The table below lists the effective electron mass, electronic permittivity and bulk modulus of 8 crystals of space group P-43m, calculated with PBEsol in the unnamed code.

```
crystal,electron mass (mₑ),electronic relative permittivity,bulk modulus (GPa)
B4PN3,0.35,6.17,288.56
Be4SO3,0.45,3.94,167.73
Be4Se3O,0.37,6.16,97.81
Zn3BeS4,0.23,5.91,83.05
ZnBe3Se4,0.41,6.41,75.69
Hg3PbS4,0.52,8.84,53.00
TaCu3S4,1.24,6.47,45.13
TaCu3Se4,1.07,7.52,39.74
```

If you compare the electronic permittivity and the bulk modulus column, you will see that a higher electronic permittivity mostly goes with a lower bulk modulus. One exception is B4PN3, whose electronic permittivity of 6.17 is higher than the 5.91 of Zn3BeS4, whilst its bulk modulus, 288.56 GPa, is higher than 83.05 GPa. B4PN3 and Be4Se3O have nearly the same electronic permittivity (6.17 and 6.16), but their bulk modulus differs clearly: 288.56 GPa against 97.81 GPa. With 288.56 GPa, the bulk modulus of B4PN3 is the highest in this table. The bulk modulus of TaCu3Se4, 39.74 GPa, is the lowest.